# Density and mean nearest-neighbour distance in crystals of space group P3m1

This table covers 16 crystals of space group P3m1. Its columns hold the density and mean nearest-neighbour distance, which we obtain from rev-vdW-DF2 calculations in Quantum ESPRESSO 7.5. The mean atomic mass does not come from the calculations. It follows from the formula.

| crystal | density (g/cm³) | mean nearest-neighbour distance (Å) | mean atomic mass (u) |
|---|---|---|---|
| Sc2Ge2Te5 | 5.6 | 2.8584 | 97.02 |
| PdTeSe | 7.8 | 2.6321 | 104.33 |
| Re2W2Se7S | 9.1 | 2.5120 | 110.41 |
| Ti2TeS3 | 4.2 | 2.4974 | 53.25 |
| PdWSeS3 | 6.8 | 2.4350 | 77.57 |
| Zn3In2S6 | 4.3 | 2.3845 | 56.19 |
| PtSnPbC | 10.5 | 2.3711 | 133.25 |
| P4IN | 3.6 | 2.3086 | 44.13 |
| SnPbCO | 7.6 | 2.2219 | 88.48 |
| Si4Ge3Pb2C3 | 6.0 | 2.1521 | 65.06 |
| Ga8As3N5 | 5.0 | 2.1438 | 53.29 |
| Al4In2SbN5 | 5.0 | 2.0296 | 44.11 |
| Ga3B3Sb2N4 | 5.0 | 1.9597 | 45.10 |
| Ga3B3P2N4 | 4.1 | 1.8861 | 29.96 |
| In2B4PN5 | 4.6 | 1.8611 | 31.16 |
| AlB5P2N4 | 2.4 | 1.6855 | 16.58 |

The mean atomic mass and the mean nearest-neighbour distance mostly go up together in this table. The tendency fails for SnPbCO against Ti2TeS3: the mean atomic mass of SnPbCO is higher (88.48 u versus 53.25 u), and still its mean nearest-neighbour distance is smaller (2.2219 Å versus 2.4974 Å).

Keep in mind that calculations like these do not reveal whether the crystals can all be made. Some of them exist only on paper.